Listed below are 11 crystals of space group P3m1 that contain carbon with their formation energy, density and lattice parameter a. These are calculated values, obtained with HSE06 in the unnamed plane-wave code.

```
crystal    formation energy (eV/atom)  density (g/cm³)  a (Å)
Ta2V2CN                        -0.789            11.29   2.99
SiC                            -0.307             3.24   3.07
WMoSi2C4                        0.225             7.02   3.09
TiCrSiC3                        0.123             3.94   3.16
TiMoSiC3                        0.122             4.83   3.16
TiWSiC3                         0.119             6.84   3.17
HfTa2SiC4                      -0.065             9.50   3.35
TiTaNb2C4                      -0.244             7.64   3.63
Si2Ge3C                         0.439             4.39   3.69
Ge3Sn2C                         0.455             5.79   3.96
Ge3Pb2C                         0.636             7.37   4.05
```

At 11.29 g/cm³, the density of Ta2V2CN is the highest in the table. That of SiC, at 3.24 g/cm³, is the lowest. I see no clear relation between the density and the formation energy in this table. Taking separately the 3 crystals that contain tantalum, I find a mean density of 9.48 g/cm³, compared with 5.43 g/cm³ for the other crystals.